# Crystals that contain oxygen: birefringence, band gap and refractive index

Calculated values of birefringence, band gap and refractive index for 8 crystals that contain oxygen follow. Method: SG4, program: VASP 6.6.1. All geometries come from a prior relaxation with r2SCAN. Mean atomic mass needs no calculation. The formula fixes it.

| crystal | structure | birefringence, extraordinary less ordinary index | mean atomic mass (u) | band gap (eV) | long-wavelength refractive index |
|---|---|---|---|---|---|
| Sr2TiO4 | I4/mmm | -0.073 | 41 | 1.975 | 2.248 |
| SrTiO3 | R3c | -0.033 | 37 | 2.031 | 2.483 |
| MgTiO3 | R3c | -0.120 | 24 | 3.438 | 2.262 |
| CaTiO3 | R3c | -0.095 | 27 | 2.793 | 2.408 |
| Mg2TiSnO6 | R3 | -0.208 | 31 | 3.193 | 2.089 |
| CdTiO3 | R3c | -0.179 | 42 | 2.489 | 2.521 |
| TiZn2SnO6 | R3 | -0.181 | 39 | 2.605 | 2.313 |
| MgTiZnSnO6 | R3 | -0.208 | 35 | 2.816 | 2.194 |

Crystals with a higher mean atomic mass mostly have a smaller band gap. Mg2TiSnO6 and CaTiO3 go against this: Mg2TiSnO6 has the higher mean atomic mass (31 u against 27 u), yet its band gap is larger, 3.193 eV against 2.793 eV. MgTiO3 has the largest band gap in the table, 3.438 eV, and Sr2TiO4 the smallest, 1.975 eV. The calculations leave open whether all of these crystals can be made. A few exist only on paper.